# Crystals that contain tin: density and mean nearest-neighbour distance

We calculated the density and mean nearest-neighbour distance of 12 crystals that contain tin with CHGNet 0.3.0, using the chgnet package. The results are listed below. The mean atomic mass is not a calculated result. It follows directly from the formula.

| crystal | structure | mean atomic mass (u) | density (g/cm³) | mean nearest-neighbour distance (Å) |
|---|---|---|---|---|
| InAg6Sn | Pmm2 | 110.1 | 9.07 | 2.94 |
| Li3Ag3Sn2 | R3m | 72.7 | 6.58 | 2.85 |
| GaCuAg5Sn | Pmm2 | 98.9 | 9.23 | 2.80 |
| Sr3HfSnO7 | I4mm | 56.0 | 6.26 | 2.19 |
| SiGeSnO6 | P2 | 35.0 | 3.27 | 1.70 |
| W2SnO8 | Cmmm | 55.9 | 7.60 | 1.97 |
| RhSn | NiAs type | 110.8 | 9.40 | 2.71 |
| HfSnPb2O6 | Pmm2 | 80.8 | 9.29 | 2.15 |
| Hf3SnO8 | P-4m2 | 65.2 | 9.45 | 2.06 |
| Sr2ZrTi2SnPb2O12 | I4mm | 54.4 | 6.67 | 2.11 |
| SrLi2SnS4 | I-42m | 43.6 | 3.20 | 2.52 |
| SiSnSe2S2 | C2 | 61.5 | 3.67 | 2.26 |

Compared pair by pair, the crystal whose density is higher usually has the higher mean atomic mass too. Hf3SnO8 and InAg6Sn go against this tendency. Hf3SnO8 has the higher density (9.45 g/cm³ against 9.07 g/cm³), yet its mean atomic mass is lower: 65.2 u against 110.1 u. Comparing InAg6Sn with Hf3SnO8, the heavier atoms point to a higher density for InAg6Sn. The larger volume per atom of InAg6Sn, 20.151 Å³ against 11.455 Å³, reverses this and makes InAg6Sn the less dense crystal. Of all entries, Hf3SnO8 has the highest density (9.45 g/cm³) and SrLi2SnS4 the lowest density (3.20 g/cm³). The 3 crystals that contain strontium have a mean density of 5.38 g/cm³, the others a mean of 7.51 g/cm³.